The values of density of states near the Fermi level and Young's modulus shown here for 10 crystals of two elements come from rev-vdW-DF2 calculations carried out in VASP.

| crystal | DOS within 0.2 eV of the Fermi level (states/eV per atom) | Young's modulus (GPa) |
|---|---|---|
| CdSe (NiAs type) | 0.07 | 34 |
| CoI2 (CdI2 type) | 0.84 | 35 |
| TiTe2 (P6_3/mmc) | 0.51 | 36 |
| RuSe2 (P6_3/mmc) | 1.00 | 47 |
| RuSe2 (CdI2 type) | 1.29 | 51 |
| WSe2 (CdI2 type) | 0.36 | 73 |
| NiO (P4/nmm) | 0.83 | 91 |
| Pd3Pt (Cu3Au type) | 1.88 | 141 |
| NiO (rock salt) | 0.87 | 142 |
| Zn3Mo (Cu3Au type) | 0.25 | 198 |

Of all the entries, Zn3Mo comes out with the highest Young's modulus (198 GPa) and CdSe with the lowest Young's modulus (34 GPa). Knowing the density of states near the Fermi level of a crystal in this table tells one little about its Young's modulus. Averaged over the 4 entries that contain selenium, the Young's modulus comes to 51 GPa, against 107 GPa for the remaining crystals.